### Crystals that contain antimony: density, density of states near the Fermi level, formation energy and band gap

The following table contains the density, density of states near the Fermi level, formation energy and band gap of 6 crystals that contain antimony. None of the values are measured. They were obtained from calculations with r2SCAN+D3(BJ) in VASP.

<table>
<tr><th>crystal</th><th>density (g/cm³)</th><th>DOS within 0.2 eV of the Fermi level (states/eV per atom)</th><th>formation energy (eV/atom)</th><th>band gap (eV)</th></tr>
<tr><td>GaSbTeSe2 (C2/m)</td><td>6.06</td><td>0.3</td><td>-0.2615</td><td>0.000</td></tr>
<tr><td>Ga2SbAsN2 (P3m1)</td><td>5.93</td><td>0.1</td><td>0.1494</td><td>0.000</td></tr>
<tr><td>AlSb2P3 (I-4m2)</td><td>4.06</td><td>0.2</td><td>0.1301</td><td>0.000</td></tr>
<tr><td>GaBiSb2Te6 (R3m)</td><td>6.74</td><td>0.1</td><td>-0.1729</td><td>0.000</td></tr>
<tr><td>Bi2Sb2O3 (R-3m)</td><td>8.12</td><td>0.1</td><td>-0.6900</td><td>0.000</td></tr>
<tr><td>AlB3SbN3 (Pmm2)</td><td>3.63</td><td>0.1</td><td>-0.0563</td><td>0.000</td></tr>
</table>

Among the crystals in the table, Bi2Sb2O3 has the highest density, at 8.12 g/cm³, and AlB3SbN3 the lowest, at 3.63 g/cm³. The formation energy and the density tend to move in opposite directions: most crystals with a higher formation energy have a lower density. A case that does not fit is that of Ga2SbAsN2 and AlB3SbN3. The formation energy is 0.1494 eV/atom for Ga2SbAsN2 and -0.0563 eV/atom for AlB3SbN3, and the density is 5.93 g/cm³ and 3.63 g/cm³, so the crystal with the higher formation energy here has the higher density.